Results for crystals of space group P3m1 that contain arsenic: elastic constant C11 and lattice parameter a

I ran MACE-MPA-0 calculations in MACE for 11 crystals of space group P3m1 that contain arsenic, and the table gives their elastic constant C11 and lattice parameter a.

| crystal | C11 (GPa) | a (Å) |
|---|---|---|
| LaAlAsP | 61.3 | 4.12 |
| Li3Ag3SbAs | 76.7 | 4.62 |
| SrZn2SbAs | 83.5 | 4.43 |
| AlBiAsP | 87.7 | 4.00 |
| In6As3P2N | 91.2 | 4.20 |
| Al6As3P2N | 107.5 | 3.85 |
| Ga6As3P2N | 108.6 | 3.88 |
| In3AsPN | 109.5 | 4.05 |
| Al6Sb2As3P | 110.3 | 3.76 |
| AlGa2As3 | 127.0 | 4.06 |
| Ga6AsN5 | 202.5 | 3.26 |

The elastic constant C11 is highest for Ga6AsN5 (202.5 GPa) and lowest for LaAlAsP (61.3 GPa). The lattice parameter a and the elastic constant C11 tend to move in opposite directions in this set.

The tendency does not hold for AlGa2As3 and Al6As3P2N. With 4.06 Å against 3.85 Å, AlGa2As3 has the larger lattice parameter a, but its elastic constant C11, 127.0 GPa, is higher than that of Al6As3P2N, 107.5 GPa. Along Al6As3P2N 107.5 GPa, Ga6As3P2N 108.6 GPa, In6As3P2N 91.2 GPa, where one element moves down its group, the elastic constant C11 follows no steady trend.